Computed formation energy and density for a set of crystals of space group P4/nmm

The table below gives the formation energy and density of 15 crystals of space group P4/nmm, as calculated with SevenNet-l3i5 in SevenNet.

| crystal | formation energy (eV/atom) | density (g/cm³) |
|---|---|---|
| NiPdGe | −0.4733 | 9.5 |
| NaAgSe | −0.5464 | 4.8 |
| LuTe2 | −1.0303 | 8.4 |
| CdPtPb | −0.2014 | 11.5 |
| La2BiN | −1.2926 | 7.5 |
| ThCo2Sn2 | −0.3562 | 9.8 |
| ZrNbC2 | −0.6966 | 7.0 |
| LiMnAs | −0.4531 | 5.1 |
| ZrTaC2 | −0.7628 | 10.1 |
| Mn2As | −0.2152 | 7.4 |
| ZrRuN | 0.0336 | 7.9 |
| ZrVC2 | −0.5015 | 6.1 |
| Pt2Sb | −0.2773 | 15.1 |
| CsHfSb | −0.3910 | 5.6 |
| TiCu | −0.1653 | 6.4 |

Within this set of crystals, the density shows no evident dependence on the formation energy. The density ranges from 4.8 g/cm³ for NaAgSe to 15.1 g/cm³ for Pt2Sb.